The density, mean nearest-neighbour distance and minimum direct gap given here for 10 crystals that contain zirconium are results of PBE+D3(BJ) calculations run in VASP. The mean atomic mass column is derived from the formula, not from the calculations.

| crystal | structure | density (g/cm³) | mean nearest-neighbour distance (Å) | mean atomic mass (u) | minimum direct gap (eV) |
|---|---|---|---|---|---|
| ZrHf4Se10 | C2/m | 7.287 | 2.667 | 106 | 0.68 |
| ZrPbBr2O2 | P4mm | 6.642 | 2.505 | 82 | 2.15 |
| ZrHf2Se3S3 | P3m1 | 6.293 | 2.600 | 87 | 0.93 |
| Zr2SiGeO8 | Pmm2 | 5.356 | 1.913 | 34 | 1.68 |
| ZrSiGe2O8 | Pmm2 | 4.965 | 1.848 | 33 | 2.54 |
| ZrHfBr8 | P2 | 4.689 | 2.544 | 91 | 2.81 |
| ZrF4 | Ccce | 4.450 | 2.126 | 33 | 5.58 |
| Zr2HfTiS8 | Amm2 | 4.175 | 2.425 | 55 | 1.11 |
| ZrTiN2Cl2 | Pmm2 | 3.651 | 2.208 | 40 | 1.01 |
| ZrHfCl8 | P-1 | 3.352 | 2.386 | 55 | 3.63 |

Most crystals with a higher mean atomic mass also show a larger mean nearest-neighbour distance. Compared with ZrF4, Zr2SiGeO8 goes against the tendency. Its mean atomic mass is higher (34 u against 33 u), but its mean nearest-neighbour distance is smaller (1.913 Å against 2.126 Å). Among these crystals, the mean nearest-neighbour distance is largest for ZrHf4Se10 (2.667 Å) and smallest for ZrSiGe2O8 (1.848 Å).